**Table of volume per atom, band gap and density for crystals that contain cadmium**

Values of volume per atom, band gap and density are given for 12 crystals that contain cadmium. They were obtained from r2SCAN+D3(BJ)-ATM calculations run in the unnamed code. Calculations of this kind do not show whether all of these crystals can be made. Some of them exist only on paper.

| crystal | volume per atom (Å³) | band gap (eV) | density (g/cm³) |
|---|---|---|---|
| Mg2ZnCd2S5 (Imm2) | 22.777 | 2.559 | 3.64 |
| MgCdSe2 (P-4m2) | 27.174 | 2.090 | 4.50 |
| CaMg2ZnCd2O6 (Cm) | 13.955 | 1.771 | 4.71 |
| Mg2Zn3CdO6 (Cm) | 12.350 | 1.614 | 5.08 |
| MgCd3Se4 (P-43m) | 27.822 | 1.606 | 5.05 |
| Zn3CdTe4 (P-4m2) | 29.721 | 1.600 | 5.72 |
| Mg2Cd2HgTe5 (C2) | 34.183 | 1.564 | 5.40 |
| Cd2AgCCl (Imma) | 18.311 | 1.446 | 6.89 |
| MgCdSn2P4 (I-4) | 24.956 | 1.383 | 4.14 |
| MgZn2Cd3O6 (P31m) | 13.826 | 0.769 | 5.89 |
| In2Cd3Ag3 (Fmmm) | 19.837 | 0.000 | 9.32 |
| Sc2CdSnO6 (P-6m2) | 13.086 | 0.000 | 5.29 |

No crystal in the table exceeds In2Cd3Ag3 in density (9.32 g/cm³), and none falls below Mg2ZnCd2S5 (3.64 g/cm³). The table shows a broad inverse relation between band gap and density: a larger band gap usually accompanies a lower density. An exception is Mg2Zn3CdO6: its band gap is larger than that of MgCdSn2P4 (1.614 eV against 1.383 eV), yet its density is higher (5.08 g/cm³ against 4.14 g/cm³). Crystals that contain magnesium (8 in the table) average 4.80 g/cm³ in density, against 6.80 g/cm³ for the others.